Table of change in volume per atom and distance to the site's neighbours for point defects in crystals that contain tin

I ran PET-OMat-S calculations in UPET 0.3.1 for 10 point defects in crystals that contain tin, and the table collects their change in volume per atom and distance to the site's neighbours.

| crystal | crystal structure | defect | change in volume (%) | mean distance to neighbours (Å) |
|---|---|---|---|---|
| SnPbSeS | Pmm2 | 25% Ga | -4.058 | 2.924 |
| Hf2SnC | P6_3/mmc | B-doped, cell of 32 atoms | 0.893 | 2.323 |
| ZnCdCu4Sn2S8 | P-42m | Sb-doped, cell of 32 atoms | 0.781 | 2.570 |
| SnC | P6_3mc | 25% B | 3.721 | 2.283 |
| K2Sn2O3 | R-3m | Bi-doped, cell of 28 atoms | 1.458 | 2.098 |
| Si7SnC8 | F-43m | 3.12% As | 2.080 | 2.257 |
| CuAuSn2 | P3m1 | 16.7% Li | -0.901 | 2.854 |
| Cu3Au3Sn2 | Amm2 | 8.33% Zn | -0.184 | 2.914 |
| Ge3SnTe3Se | Pm | Cu-doped, cell of 32 atoms | -1.132 | 2.997 |
| K2SnAs2S6 | P-3 | Cd-doped, cell of 33 atoms | 0.194 | 2.532 |

Change in volume per atom ranges from -4.058 % for SnPbSeS with 25% Ga up to 3.721 % for SnC with 25% B. As a rule, the larger the change in volume per atom, the smaller the distance to the site's neighbours, although the trend is not strict. SnC with 25% B does not fit the trend. Compared with Bi-doped K2Sn2O3, its change in volume per atom is larger (3.721 % against 1.458 %), while its distance to the site's neighbours is larger (2.283 Å against 2.098 Å).